VASP calculations with PBEsol give the maximum gap near the Fermi level, outward shift of the neighbours and maximum shift of a host atom of the 11 aluminium vacancies listed here.

| crystal | crystal structure | defect | max. gap near the Fermi level (eV) | mean outward shift of neighbours (Å) | max. shift of a host atom (Å) |
|---|---|---|---|---|---|
| Al5InN6 | Cm | Al vacancy (site 1 of 5), cell of 35 atoms | 2.03 | 0.292 | 0.35 |
| Al3GaO6 | Cm | Al vacancy (site 3 of 3), cell of 29 atoms | 3.87 | 0.235 | 0.41 |
| AlGaO3 | R-3 | Al vacancy, cell of 39 atoms | 3.71 | 0.189 | 0.29 |
| Al2O3 | R-3c | Al vacancy, cell of 39 atoms | 5.70 | 0.154 | 0.21 |
| LuAlO3 | R3c | Al vacancy, cell of 39 atoms | 5.17 | 0.118 | 0.41 |
| AlCuSe2 | I-42d | Al vacancy, cell of 31 atoms | 1.09 | -0.146 | 0.18 |
| Al5GaAs6 | Pmm2 | Al vacancy (site 1 of 3), cell of 23 atoms | 0.85 | -0.172 | 0.29 |
| Al3AsP2 | P3m1 | Al vacancy (next to 3 As and 1 P), cell of 23 atoms | 0.83 | -0.188 | 0.21 |
| AlInAs2 | R3m | Al vacancy (site 1 of 2), cell of 31 atoms | 0.30 | -0.266 | 0.80 |
| Al3GaAsP3 | Cm | Al vacancy (next to 2 As and 2 P), −1% biaxial strain in the (001) plane, cell of 31 atoms | 0.84 | -0.283 | 0.45 |
| InAlSb2 | Cm | Al vacancy (site 1 of 3), cell of 35 atoms | 0.35 | -0.342 | 0.62 |

The outward shift of the neighbours is largest for the Al vacancy in Al5InN6, at 0.292 Å, and smallest for the Al vacancy in InAlSb2, at -0.342 Å. A larger outward shift of the neighbours tends to go with a larger maximum gap near the Fermi level.

An exception is the Al vacancy in Al5InN6: its outward shift of the neighbours is larger than that of the Al vacancy in Al2O3 (0.292 Å against 0.154 Å), yet its maximum gap near the Fermi level is smaller (2.03 eV against 5.70 eV). The trend also fails for the Al vacancy in AlGaO3 versus the Al vacancy in LuAlO3, where the larger outward shift of the neighbours of the Al vacancy in AlGaO3 (0.189 Å vs. 0.118 Å) is accompanied by a smaller maximum gap near the Fermi level (3.71 eV vs. 5.17 eV).